Calculated values of the ionisation energy and minimum direct gap for 9 films with (001) faces are summarized below. The calculations used PBE as implemented in CP2K. All structures used here were relaxed beforehand with PBEsol.

```
crystal        crystal structure    film  ionisation energy (eV)  minimum direct gap (eV)
ScAlO3(001)                 Pnma   4.9 Å                     6.3                    3.383
Zn2Te3O8(001)               C2/c   5.8 Å                     5.8                    3.304
SiO2(001)               P4_32_12   5.3 Å                     7.9                    3.275
TiO2(001)                   Pnma  18.1 Å                     6.6                    2.818
MgTa2O6(001)            P4_2/mnm  13.8 Å                     7.5                    2.743
Na2S(001)                   Pnma  12.5 Å                     3.9                    1.938
TaNO(001)                 P2_1/c  10.2 Å                     6.9                    1.894
TiSiO4(001)                 P2/c   4.5 Å                     5.9                    1.625
Ag2CO3(001)               P2_1/m  14.8 Å                     6.2                    0.909
```

The highest ionisation energy in the table belongs to SiO2(001) (7.9 eV), and the lowest to Na2S(001) (3.9 eV). The minimum direct gap does not follow the ionisation energy in any evident way here. With almost equal ionisation energies (5.8 eV for Zn2Te3O8(001), 5.9 eV for TiSiO4(001)), the two crystals still differ distinctly in minimum direct gap: 3.304 eV against 1.625 eV.